## Calculated density and mean nearest-neighbour distance of crystals of two elements

The values below are calculated with PET-OMat-S+D3(BJ) in UPET and cover the density and mean nearest-neighbour distance of 13 crystals of two elements. The mean atomic mass follows from the formula alone and is not a result of the calculations.

```
crystal,structure,density (g/cm³),mean nearest-neighbour distance (Å),mean atomic mass (u)
AuI,P4_2/ncm,8.6,2.632,161.9
BiBr3,P6_322,5.6,2.878,112.2
OsSi,P2_13,13.6,2.366,109.2
GaSb,wurtzite,5.5,2.653,95.7
MgTe,P6_422,4.4,2.798,76.0
SiSe2,P6_222,3.3,2.307,62.0
SiSe2,I-42d,4.1,2.298,62.0
SbS2,C2/c,4.5,2.536,62.0
In2O3,P6/mmm,5.6,2.208,55.5
Ag2O3,Fdd2,7.0,2.000,52.7
SnF4,P2/c,4.5,1.977,38.9
TiO2,C2/m,3.7,1.859,26.6
H2S,P4_2nm,1.4,1.364,11.4
```

The data show a broad trend in which the mean atomic mass is higher where the mean nearest-neighbour distance is larger. Compared with AuI, MgTe has a larger mean nearest-neighbour distance (2.798 Å against 2.632 Å) but a lower mean atomic mass (76.0 u against 161.9 u), contrary to the trend. Although the mean nearest-neighbour distance of AuI (2.632 Å) is close to that of GaSb (2.653 Å), the two differ clearly in mean atomic mass, with 161.9 u and 95.7 u. Of all crystals listed, BiBr3 shows the largest mean nearest-neighbour distance, at 2.878 Å, while H2S shows the smallest, at 1.364 Å.